Mean nearest-neighbour distance and density in crystals of space group R3m

We calculated the mean nearest-neighbour distance and density of 15 crystals of space group R3m. The method was SevenNet-0. The program was SevenNet. The results are collected in the table below. The mean atomic mass was not computed by the program. It is simply worked out from the formula.

```
crystal	mean atomic mass (u)	mean nearest-neighbour distance (Å)	density (g/cm³)
SiGe2C	46.34	2.116	4.74
TaVCN	64.48	2.118	10.56
SrNb3O6	46.23	2.131	6.16
LiHg5O3F5	82.35	2.160	8.46
Sr2ZrHfO6	54.09	2.199	6.18
Sc2Al2SnC2	40.94	2.225	3.91
Al2GaInP4	45.30	2.399	3.40
Ga3SbP4	56.85	2.416	4.18
Mg4Zn4Se3S5	47.25	2.423	3.42
Ga2Sb2As3P	79.84	2.553	4.74
Ni2CuSn	74.91	2.575	9.30
GaInSbAs	95.31	2.587	5.31
SnSeS	76.58	2.658	4.83
MgHgTeSe	107.87	2.722	5.63
GaInBi2	150.63	2.863	6.78
```

Now compare the mean nearest-neighbour distance with the mean atomic mass. Crystals with a larger mean nearest-neighbour distance mostly have a higher mean atomic mass as well. This is a tendency, not a strict rule. Take Al2GaInP4 and TaVCN as a counterexample. Their mean nearest-neighbour distance values are 2.399 Å and 2.118 Å. Their mean atomic mass values are 45.30 u and 64.48 u. So Al2GaInP4 has the larger mean nearest-neighbour distance, but its mean atomic mass is lower. Which crystal has the largest mean nearest-neighbour distance? The answer is GaInBi2, with 2.863 Å. The smallest mean nearest-neighbour distance is found for SiGe2C, with 2.116 Å.